The following volume per atom and band gap values were obtained from unnamed-code calculations with r2SCAN. The set comprised 8 crystals of four elements. The mean atomic mass column was taken from the formula, not from the calculations.

| crystal | structure | volume per atom (Å³) | band gap (eV) | mean atomic mass (u) |
|---|---|---|---|---|
| HfTiWC | P-6m2 | 14.9 | 0.00 | 106 |
| LaGdPt2Bi2 | P-4m2 | 26.7 | 0.00 | 184 |
| TaWCN | P-6m2 | 10.7 | 0.00 | 98 |
| LaNi2SiBi | I4mm | 19.3 | 0.00 | 99 |
| Ba3ZnN2O | P4/mmm | 22.1 | 0.67 | 74 |
| KHf2BiO6 | Fm-3m | 13.8 | 1.34 | 70 |
| Al2Ag2Se3S | C2 | 23.7 | 1.97 | 67 |
| Li2NbSbO6 | R3 | 10.4 | 3.41 | 32 |

A mean band gap of 1.81 eV was found for the 3 crystals that contain oxygen, compared with 0.39 eV for the remainder. As a rule, where the mean atomic mass was higher, the band gap was smaller.